**Data set on films with (010) faces: density of states near the Fermi level and work function**

Calculated values of density of states near the Fermi level and work function are given for 8 films with (010) faces. All calculations were carried out in Quantum ESPRESSO at the PBEsol level. These calculations start from structures relaxed with a different method, PBE.

```
crystal           crystal structure                     film  DOS within 0.2 eV of the Fermi level (states/eV per atom)  work function (eV)
WMo2(010)                      Fmmm                   11.2 Å                                                        0.8                4.68
HfTiSi2(010)                      –  10 Å, Hf at the surface                                                        0.7                4.00
W2MoSi6(010)                   Fmmm                    7.9 Å                                                        0.6                4.51
HfPtGe2(010)                 Pmn2_1                   11.7 Å                                                        0.6                3.94
Nb2Se3(010)                  P2_1/m                    6.9 Å                                                        0.5                4.90
Nb3W3Si8As4(010)                  –  12 Å, As at the surface                                                        0.4                4.78
Hf2CN(010)                     Pmmn                    4.6 Å                                                        0.3                2.64
MoAsP(010)                   Cmc2_1                   17.3 Å                                                        0.3                4.80
```

No tendency linking the work function to the density of states near the Fermi level could be identified from these data. Of the crystals listed, Nb2Se3(010) has the largest work function, 4.90 eV, and Hf2CN(010) has the smallest work function, 2.64 eV. For the subset of 3 crystals that contain hafnium, the average work function amounts to 3.53 eV, whereas the other crystals average 4.73 eV.